Films with (110) faces that contain arsenic: mean nearest-neighbour distance and surface energy

In this exercise we examine 8 films with (110) faces that contain arsenic. The table reports their mean nearest-neighbour distance and surface energy, each calculated with MACE-MPA-0 as implemented in MACE.

| crystal | crystal structure | film | mean nearest-neighbour distance (Å) | surface energy (J/m²) |
|---|---|---|---|---|
| MgSnAs2(110) | I-42d | 4.3 Å | 2.5992 | 0.5 |
| InAs(110) | zinc blende | 6.5 Å | 2.6453 | 0.5 |
| GaAs(110) | zinc blende | 16.3 Å | 2.4722 | 0.6 |
| AlAs(110) | zinc blende | 8.0 Å | 2.4476 | 0.6 |
| BeSiAs2(110) | I-42d | 3.8 Å | 2.2589 | 0.8 |
| MnPtAs(110) | half-Heusler | 8.4 Å | 2.5616 | 1.0 |
| RuOsAs4(110) | P2/m | 8.0 Å | 2.4211 | 1.2 |
| Sc2Ta2GaAs(110) | F222 | 6.8 Å | 2.6690 | 1.4 |

The largest mean nearest-neighbour distance in the table belongs to Sc2Ta2GaAs(110) (2.6690 Å), the smallest to BeSiAs2(110) (2.2589 Å). No clear tendency links the mean nearest-neighbour distance with the surface energy in this set of crystals.